Density and volume per atom of crystals with the rock-salt structure

For 9 crystals with the rock-salt structure, the density and volume per atom below were calculated with TPSS in VASP. The mean atomic mass is not a calculated result but follows from the formula.

```
crystal	density (g/cm³)	mean atomic mass (u)	volume per atom (Å³)
AlN	4.06	20.5	8.4
InN	8.31	64.4	12.9
ZnSe	6.34	72.2	18.9
AlSb	5.26	74.4	23.5
NaI	3.61	74.9	34.5
NiSb	8.48	90.2	17.7
CdSe	6.80	95.7	23.4
ErAs	8.35	121.1	24.1
SnTe	6.27	123.2	32.6
```

Mean atomic mass and volume per atom mostly rise together here. Compare NiSb and AlSb: the mean atomic mass is 90.2 u against 74.4 u, the volume per atom 17.7 Å³ against 23.5 Å³, so NiSb combines a higher mean atomic mass with a volume per atom that is smaller. The volume per atom ranges from 8.4 Å³ for AlN to 34.5 Å³ for NaI.